The table holds calculated shear modulus and longitudinal speed of sound. It covers 9 crystals of three elements. The method is PET-OMAD-S, and the program is UPET.

<table>
<tr><th>crystal</th><th>structure</th><th>shear modulus (GPa)</th><th>longitudinal speed of sound (km/s)</th></tr>
<tr><td>MgSn2Br6</td><td>P-31m</td><td>11.01</td><td>3.239</td></tr>
<tr><td>Li2MgAg3</td><td>P-3m1</td><td>16.45</td><td>3.499</td></tr>
<tr><td>ScCuTe2</td><td>R-3m</td><td>22.92</td><td>3.840</td></tr>
<tr><td>K4H3F</td><td>Pm-3m</td><td>11.72</td><td>4.255</td></tr>
<tr><td>LuNiSb</td><td>half-Heusler</td><td>54.21</td><td>4.258</td></tr>
<tr><td>PdPtGe2</td><td>Pmc2_1</td><td>50.67</td><td>4.285</td></tr>
<tr><td>YAlO3</td><td>P3m1</td><td>31.34</td><td>5.165</td></tr>
<tr><td>Al6CuRu5</td><td>Cmmm</td><td>101.02</td><td>6.449</td></tr>
<tr><td>SiGe5N8</td><td>R-3m</td><td>184.73</td><td>8.861</td></tr>
</table>

The longitudinal speed of sound ranges from 3.239 km/s for MgSn2Br6 to 8.861 km/s for SiGe5N8. Crystals with a higher longitudinal speed of sound mostly have a higher shear modulus as well. Compare YAlO3 with LuNiSb. The longitudinal speed of sound of YAlO3, 5.165 km/s, is higher than the 4.258 km/s of LuNiSb. The shear modulus of YAlO3, 31.34 GPa, is lower than the 54.21 GPa of LuNiSb. This goes against the tendency.